Table of lattice thermal conductivity at 300 K, density and mean nearest-neighbour distance for crystals that contain magnesium

The table lists 7 crystals that contain magnesium together with their lattice thermal conductivity at 300 K, density and mean nearest-neighbour distance, calculated with PET-OMAD-S+D3(BJ) in UPET 0.3.1.

| crystal | structure | lattice thermal conductivity at 300 K (W/(m K)) | density (g/cm³) | mean nearest-neighbour distance (Å) |
|---|---|---|---|---|
| MgZn5Te6 | Pmm2 | 10 | 5.565 | 2.610 |
| BaMg2Sb2 | P-3m1 | 7 | 4.735 | 2.959 |
| MgGeN2 | I-42d | 62 | 4.494 | 1.913 |
| MgSe | rock salt | 14 | 4.423 | 2.686 |
| MgAl2O4 | spinel | 34 | 3.605 | 1.917 |
| Mg2SiO4 | spinel | 37 | 3.604 | 1.776 |
| Mg2SiS4 | spinel | 10 | 2.699 | 2.253 |

Crystals with a higher lattice thermal conductivity at 300 K tend to have a smaller mean nearest-neighbour distance. A counterexample is provided by MgSe and Mg2SiS4. The lattice thermal conductivity at 300 K is 14 W/(m K) for MgSe and 10 W/(m K) for Mg2SiS4, so that of MgSe is higher. The mean nearest-neighbour distance is 2.686 Å for MgSe and 2.253 Å for Mg2SiS4, so that of MgSe is larger. The largest mean nearest-neighbour distance in the table belongs to BaMg2Sb2, with 2.959 Å, and the smallest to Mg2SiO4, with 1.776 Å.